Listed here are 10 films with (11-20) faces with their band gap, electron affinity and ionisation energy. All values were calculated with rev-vdW-DF2 in CP2K 2026.2. Structural relaxation preceded the calculations and was done with PBEsol.

| crystal | crystal structure | film | band gap (eV) | electron affinity (eV) | ionisation energy (eV) |
|---|---|---|---|---|---|
| Al2AsP(11-20) | R3m | 11.8 Å | 1.1 | 4.573 | 5.701 |
| MgSnN2(11-20) | P3m1 | 3.4 Å | 1.3 | 4.557 | 5.846 |
| Zn3Hg2S5(11-20) | R3m | 7.8 Å | 1.5 | 4.508 | 5.997 |
| Cd2SeS(11-20) | R3m | 8.4 Å | 1.5 | 4.464 | 5.964 |
| Zn3CdHgS5(11-20) | R3m | 7.8 Å | 1.7 | 4.258 | 5.951 |
| Al3InSb3As(11-20) | R3m | 8.7 Å | 0.5 | 4.243 | 4.749 |
| CdHgTeSe(11-20) | R3m | 4.5 Å | 1.4 | 3.929 | 5.358 |
| Al2SbAs(11-20) | P3m1 | 8.4 Å | 1.3 | 3.829 | 5.154 |
| SiGe3Sn2(11-20) | P3m1 | 6.3 Å, H-capped | 1.2 | 3.607 | 4.833 |
| CaScTlN2(11-20) | R3m | 3.4 Å | 0.9 | 2.396 | 3.257 |

There is a tendency for the ionisation energy to be higher where the electron affinity is larger. One case against the tendency: Al2AsP(11-20), with a larger electron affinity than Cd2SeS(11-20) (4.573 eV against 4.464 eV), has an ionisation energy of 5.701 eV, which is lower than the 5.964 eV of Cd2SeS(11-20).

Of all entries, Al2AsP(11-20) has the largest electron affinity (4.573 eV) and CaScTlN2(11-20) the smallest (2.396 eV). For Zn3CdHgS5(11-20) and Al3InSb3As(11-20), the electron affinity is nearly identical (4.258 eV, 4.243 eV), while the ionisation energy is 5.951 eV and 4.749 eV respectively.